Each row of the table corresponds to one of 10 films that contain arsenic and gives its band gap, electron affinity and mean nearest-neighbour distance. The values were calculated with PBEsol using the unnamed code.

```
crystal,crystal structure,film,band gap (eV),electron affinity (eV),mean nearest-neighbour distance (Å)
Cs4CdAsP(11-20),R3m,6.2 Å,0.528,1.24,3.02
Al3InAs4(010),Cm,8.2 Å,1.548,3.86,2.45
Al3In3SbAs3P2(10-10),P31m,18.6 Å,0.983,3.96,2.47
Al4As3P(10-10),–,"14 Å, P at the surface",1.509,4.00,2.40
Ga5Sb3AsP(100),–,"8 Å, P at the surface",0.760,4.01,2.48
In5Sb2As3(110),–,"11 Å, Sb at the surface",0.398,4.08,2.64
AlGaInAs3(10-10),P6_3mc,10.6 Å,0.785,4.09,2.47
Cd2Ge2BiAs3(110),–,"8 Å, Bi at the surface",0.333,4.09,2.50
GaInAs2(11-20),P3m1,10.4 Å,0.955,4.09,2.50
Al2GaInSbAs3(010),Cm,6.2 Å,0.192,4.87,2.49
```

Of all entries, Al3InAs4(010) has the largest band gap, at 1.548 eV, while Al2GaInSbAs3(010) has the smallest band gap, at 0.192 eV. A larger mean nearest-neighbour distance mostly goes together with a smaller band gap in this set, with some exceptions. An example that runs the other way is Cs4CdAsP(11-20), whose mean nearest-neighbour distance of 3.02 Å is larger than the 2.49 Å of Al2GaInSbAs3(010), while its band gap, 0.528 eV, is larger than the 0.192 eV found for Al2GaInSbAs3(010). Taken together, the 5 crystals in the table that contain aluminium reach a mean band gap of 1.003 eV, while the others average 0.595 eV.